**Volume per atom and transverse speed of sound across a set of crystals of space group I-4**

The table lists volume per atom and transverse speed of sound for 14 crystals of space group I-4, all calculated with PBEsol in the unnamed code.

| crystal | volume per atom (Å³) | transverse speed of sound (km/s) |
|---|---|---|
| NbInS4 | 26.31 | 1.64 |
| CuAgHgSiTe4 | 28.86 | 1.67 |
| CdCuAgGeTe4 | 29.51 | 1.69 |
| Ga2CdTe4 | 31.38 | 1.74 |
| ZnAg2SiSe4 | 23.47 | 1.78 |
| Na2GaInS4 | 24.33 | 1.85 |
| Hg2GeSnAs4 | 26.60 | 1.93 |
| ZnAg2SnS4 | 22.27 | 1.94 |
| ZnAlGaSe4 | 23.55 | 2.31 |
| Mg2VGaP4 | 21.79 | 2.32 |
| AlAg2BS4 | 18.13 | 2.34 |
| Al4GaSb5 | 29.05 | 2.56 |
| Mg2SiGeP4 | 21.31 | 3.41 |
| MgZnSiGeP4 | 20.27 | 3.51 |

At the top of the range, Ga2CdTe4 reaches a volume per atom of 31.38 Å³. At the bottom stands AlAg2BS4 with 18.13 Å³. A tendency is clear: where the volume per atom is larger, the transverse speed of sound is mostly lower. Compare Al4GaSb5 with ZnAg2SiSe4: Al4GaSb5 has the larger volume per atom, 29.05 Å³ against 23.47 Å³, and still its transverse speed of sound (2.56 km/s) is higher than that of ZnAg2SiSe4 (1.78 km/s). Ga2CdTe4 and NbInS4 also go against the tendency. The volume per atom of Ga2CdTe4 is larger, 31.38 Å³ compared with 26.31 Å³, but the transverse speed of sound of Ga2CdTe4 is higher, 1.74 km/s compared with 1.64 km/s. With a volume per atom of 28.86 Å³ and 29.05 Å³, CuAgHgSiTe4 and Al4GaSb5 are close, but their transverse speed of sound differs clearly, 1.67 km/s against 2.56 km/s. On average, the volume per atom is 29.92 Å³ for the 3 crystals that contain tellurium and 23.37 Å³ for the others.